# Crystals with the zinc-blende structure: band gaps

The values in the following table, the band gaps of 6 crystals with the zinc-blende structure, were obtained from r2SCAN+D3(BJ) calculations in the unnamed plane-wave code. The mean atomic mass in the table is not a result of the calculations but follows directly from the formula.

```
crystal  band gap (eV)  mean atomic mass (u)
HgTe               0.0                   164
CdS                1.4                    72
MgS                4.2                    28
NaI                4.4                    75
NaF                6.3                    21
PbS                1.1                   120
```

Crystals with a higher mean atomic mass tend to have a smaller band gap. One exception is NaI, which has a higher mean atomic mass than CdS (75 u against 72 u) but a larger band gap (4.4 eV against 1.4 eV). At 6.3 eV, the band gap of NaF is the largest in the table. At the other end stands HgTe, whose band gap of 0.0 eV is the smallest.